### Band gap, mean nearest-neighbour distance and density of crystals that contain magnesium: calculated values

We calculated the band gap, mean nearest-neighbour distance and density of 8 crystals that contain magnesium with PBEsol, running VASP, and the values are set out in the table below. The column with the mean atomic mass did not come from the calculations but from the formulas.

```
crystal	structure	band gap (eV)	mean nearest-neighbour distance (Å)	density (g/cm³)	mean atomic mass (u)
Ca2Mg2OF6	Pmmn	4.619	2.0789	3.2	24
Na4Mg2SeS3	Amm2	2.378	2.6446	2.1	32
Mg6TeSeS4	P3m1	1.108	2.4809	2.7	40
Mg4TeS3	Pm-3m	1.763	2.6998	3.4	40
Mg2AlTlCl8	Cmmm	3.280	2.3857	3.0	47
Mg3ZnSe3S	P4/mmm	0.000	2.6650	4.4	51
Mg3Zn3Se5O	R32	0.000	2.3412	4.4	57
MgPb	R-3m	0.000	3.1476	7.5	116
```

Crystals with a higher mean atomic mass tended to have a smaller band gap. One exception was Mg2AlTlCl8: its mean atomic mass was higher than that of Mg6TeSeS4 (47 u against 40 u), yet its band gap, 3.280 eV, was larger than the 1.108 eV of Mg6TeSeS4. The 4 crystals that contain selenium had a mean band gap of 0.872 eV, the others one of 2.415 eV.

It should be kept in mind that some of these crystals existed only on paper, and calculations of this kind did not establish whether each could be made.